For 7 crystals of space group C2/m I ran LAK calculations in VASP. The table gives the resulting band gap, effective hole mass and effective electron mass. All structures had been relaxed with PBEsol first.

| crystal | band gap (eV) | hole mass (mₑ) | electron mass (mₑ) |
|---|---|---|---|
| V2CdO6 | 3.00 | 2.641 | 3.972 |
| Hf2Ti3O10 | 2.01 | 0.756 | 1.483 |
| LiCrS2 | 1.79 | 0.738 | 0.770 |
| Pb2OF5 | 1.21 | 1.397 | 0.449 |
| Y2ScAlN4 | 0.92 | 0.457 | 0.302 |
| Si3Ge2 | 0.96 | 0.190 | 0.268 |
| CdPb5Te6 | 0.54 | 0.261 | 0.184 |

Where the band gap is larger, the effective electron mass is mostly larger as well. Compare Si3Ge2 and Y2ScAlN4. The band gap of Si3Ge2 is larger (0.96 eV against 0.92 eV), but its effective electron mass, 0.268 mₑ, is smaller than that of Y2ScAlN4, 0.302 mₑ. The 3 crystals that contain oxygen have a mean band gap of 2.07 eV. The others average 1.05 eV.